## Table: net spin moments per atom for crystals that contain platinum

In this table you will find 19 crystals that contain platinum. I computed their net spin moments per atom with PBEsol, running GPAW 26.7.0. The mean atomic mass is taken from the formula, so it is not a calculated result like the rest of the table.

```json
[
  {"crystal": "NiPt4 (I4/m)", "net moment per atom (μB)": 0.24, "mean atomic mass (u)": 167.8},
  {"crystal": "MnCu2PtS4 (Fmm2)", "net moment per atom (μB)": 0.20, "mean atomic mass (u)": 63.2},
  {"crystal": "Ni6PtSn (P4/mmm)", "net moment per atom (μB)": 0.24, "mean atomic mass (u)": 83.2},
  {"crystal": "MnFe6CoPt2 (P4mm)", "net moment per atom (μB)": 1.77, "mean atomic mass (u)": 83.9},
  {"crystal": "Fe3Ni5Pt4 (Pmmm)", "net moment per atom (μB)": 1.14, "mean atomic mass (u)": 103.4},
  {"crystal": "Mn3Fe2Pt (P-3m1)", "net moment per atom (μB)": 1.82, "mean atomic mass (u)": 78.6},
  {"crystal": "Fe2NiPt (Pmm2)", "net moment per atom (μB)": 1.59, "mean atomic mass (u)": 91.4},
  {"crystal": "MnCoPt2 (Pmmm)", "net moment per atom (μB)": 0.00, "mean atomic mass (u)": 126.0},
  {"crystal": "GaCo2Pt2Ge (P-6m2)", "net moment per atom (μB)": 0.38, "mean atomic mass (u)": 108.4},
  {"crystal": "Co5Ni2Pt3 (P4/mmm)", "net moment per atom (μB)": 1.12, "mean atomic mass (u)": 99.7},
  {"crystal": "Co2NiPtSi2Ge2 (P4mm)", "net moment per atom (μB)": 0.02, "mean atomic mass (u)": 71.6},
  {"crystal": "Fe7Pt (Cmmm)", "net moment per atom (μB)": 2.04, "mean atomic mass (u)": 73.2},
  {"crystal": "Mn3CoNi2Pt2 (C2/m)", "net moment per atom (μB)": 1.58, "mean atomic mass (u)": 91.4},
  {"crystal": "Fe3Pd3Pt2 (P-4m2)", "net moment per atom (μB)": 1.34, "mean atomic mass (u)": 109.6},
  {"crystal": "Co2NiPtSi2Ge2 (Pmm2)", "net moment per atom (μB)": 0.06, "mean atomic mass (u)": 71.6},
  {"crystal": "MnFe2Pt (P-6m2)", "net moment per atom (μB)": 2.09, "mean atomic mass (u)": 90.4},
  {"crystal": "Co2Pt2SiGe (P-6m2)", "net moment per atom (μB)": 0.24, "mean atomic mass (u)": 101.5},
  {"crystal": "MnFeCo6Ni6Pt2 (I-42m)", "net moment per atom (μB)": 1.18, "mean atomic mass (u)": 75.4},
  {"crystal": "MnFe6PdPt2 (P4mm)", "net moment per atom (μB)": 1.65, "mean atomic mass (u)": 88.7}
]
```

In this set, the net spin moment per atom and the mean atomic mass appear to vary independently of each other.